### Table of outward shift of the neighbours and maximum shift of a host atom for point defects in crystals that contain cobalt

The table holds calculated outward shift of the neighbours and maximum shift of a host atom. It covers 14 point defects in crystals that contain cobalt. The method is PET-OMat-S, and the program is UPET 0.3.1.

| crystal | crystal structure | defect | mean outward shift of neighbours (Å) | max. shift of a host atom (Å) |
|---|---|---|---|---|
| CeCoSi | P4/nmm | Ce-on-Co antisite, cell of 24 atoms | 0.37 | 0.381 |
| Li4Fe3CoO8 | C2/m | O vacancy (site 2 of 3), cell of 31 atoms | 0.11 | 0.287 |
| CoSbS | P2_13 | Co vacancy, cell of 23 atoms | 0.04 | 0.158 |
| Co4NiSi10 | C2/m | Ni-on-Co antisite (site 2 of 2), cell of 30 atoms | 0.02 | 0.026 |
| Co2NiPt | Pmmm | Ni-on-Co antisite, cell of 32 atoms | 0.01 | 0.024 |
| ZrCo2Si2 | Fmmm | Zr vacancy, −1% biaxial strain in the (110) plane, cell of 24 atoms | 0.00 | 0.072 |
| FeCo2Pt | Pmmm | Co vacancy, cell of 31 atoms | -0.01 | 0.053 |
| CoNiCu | I4mm | Co vacancy, cell of 26 atoms | -0.02 | 0.053 |
| Fe2CoNi5 | Pmmm | Ni vacancy (site 4 of 4), cell of 31 atoms | -0.03 | 0.052 |
| Al4CoNiRu2 | R-3m | Co vacancy, cell of 31 atoms | -0.03 | 0.050 |
| KIn9Co2 | P6/mmm | In vacancy (10-fold site), cell of 23 atoms | -0.04 | 0.192 |
| MnGaCo2 | Heusler | Co-on-Ga antisite, cell of 32 atoms | -0.05 | 0.054 |
| TiCoSi | P-62m | Si vacancy (next to 3 Co and 6 Ti), cell of 26 atoms | -0.11 | 0.223 |
| CoNiCu4 | R-3m | Ni vacancy, cell of 23 atoms | -0.13 | 0.152 |

The maximum shift of a host atom ranges from 0.024 Å for the Ni-on-Co antisite in Co2NiPt to 0.381 Å for the Ce-on-Co antisite in CeCoSi. No clear trend links maximum shift of a host atom and outward shift of the neighbours in these data. For the 6 crystals that contain nickel, the maximum shift of a host atom averages 0.059 Å. For all others it averages 0.177 Å.